Zirconium-doped crystals: substitution energy and density of states near the Fermi level

Here we compare 9 zirconium-doped crystals. For each one the table gives the substitution energy and density of states near the Fermi level. The values come from r2SCAN calculations in the unnamed plane-wave code.

<table>
<tr><th>crystal</th><th>crystal structure</th><th>defect</th><th>substitution energy (eV)</th><th>DOS within 0.4 eV of the Fermi level (states/eV per atom)</th></tr>
<tr><td>HfNbCN</td><td>R3m</td><td>Zr-doped, cell of 28 atoms</td><td>-1.2</td><td>0.29</td></tr>
<tr><td>Hf5TiN6</td><td>P-3m1</td><td>Zr-doped, cell of 48 atoms</td><td>-0.1</td><td>0.31</td></tr>
<tr><td>TaNbC2</td><td>Cm</td><td>Zr-doped, cell of 24 atoms</td><td>-0.8</td><td>0.32</td></tr>
<tr><td>TiTaSi4</td><td>Amm2</td><td>Zr-doped, cell of 30 atoms</td><td>0.0</td><td>0.38</td></tr>
<tr><td>Hf2Ge</td><td>I4/mcm</td><td>Zr-doped, cell of 24 atoms</td><td>-0.1</td><td>0.39</td></tr>
<tr><td>LaPd2Ge2</td><td>I4/mmm</td><td>Zr-doped, cell of 25 atoms</td><td>1.7</td><td>0.50</td></tr>
<tr><td>NbWMo</td><td>P3m1</td><td>Zr-doped, cell of 27 atoms</td><td>0.6</td><td>0.51</td></tr>
<tr><td>TiAg</td><td>P4/nmm</td><td>Zr-doped, cell of 32 atoms</td><td>0.1</td><td>0.52</td></tr>
<tr><td>Ti4Si3Ge</td><td>Fmmm</td><td>Zr-doped, cell of 32 atoms</td><td>0.1</td><td>0.56</td></tr>
</table>

The substitution energy of Zr-doped LaPd2Ge2 is 1.7 eV. This is the highest value here. The lowest value belongs to Zr-doped HfNbCN, at -1.2 eV. Crystals with a higher density of states near the Fermi level mostly have a higher substitution energy as well. An exception is Zr-doped Ti4Si3Ge against Zr-doped LaPd2Ge2. Its density of states near the Fermi level is higher (0.56 states/eV per atom against 0.50 states/eV per atom), yet its substitution energy is lower (0.1 eV against 1.7 eV). The mean substitution energy is 0.6 eV for the 3 crystals that contain germanium and -0.2 eV for all others.

We treat the defects as neutral. The energies refer to atoms exchanged with the pure elements.